Lattice parameter c, minimum direct gap and volume per atom across crystals of space group R3c

Below you'll find 10 crystals of space group R3c with their lattice parameter c, minimum direct gap and volume per atom. These are calculated values. The method was PW91, run in SIESTA. The mean atomic mass is simply taken from the composition.

| crystal | c (Å) | minimum direct gap (eV) | volume per atom (Å³) | mean atomic mass (u) |
|---|---|---|---|---|
| ScBiO3 | 14.58 | 3.02 | 14.061 | 60.39 |
| AlBiO3 | 13.40 | 2.83 | 11.396 | 56.79 |
| YScO3 | 14.45 | 4.55 | 13.048 | 36.37 |
| GaInO3 | 14.02 | 1.33 | 11.636 | 46.51 |
| AlInO3 | 13.46 | 2.18 | 10.556 | 37.96 |
| AlGaO3 | 13.34 | 3.60 | 9.427 | 28.94 |
| ScInO3 | 14.59 | 2.53 | 12.675 | 41.55 |
| LiNbO3 | 13.97 | 3.34 | 10.942 | 29.57 |
| TiRuO3 | 15.12 | 0.45 | 10.435 | 39.39 |
| ScAlO3 | 13.30 | 4.79 | 10.049 | 23.99 |

- Crystals with a higher mean atomic mass mostly have a larger volume per atom as well. It is a tendency, not a strict rule.
- AlBiO3 and YScO3 go against this. AlBiO3 has the higher mean atomic mass, 56.79 u against 36.37 u. Yet its volume per atom is smaller, 11.396 Å³ against 13.048 Å³.
- TiRuO3 and LiNbO3 form a further exception. TiRuO3 has 39.39 u for its mean atomic mass and LiNbO3 has 29.57 u, so the mean atomic mass of TiRuO3 is higher. Even so, TiRuO3 has a volume per atom of 10.435 Å³, which is smaller than the 10.942 Å³ of LiNbO3.
- ScBiO3 comes out with the largest volume per atom, 14.061 Å³. At the other end is AlGaO3, with 9.427 Å³.

The volumes here are from PW91, which usually gives them slightly larger than measured. The densities will be slightly low.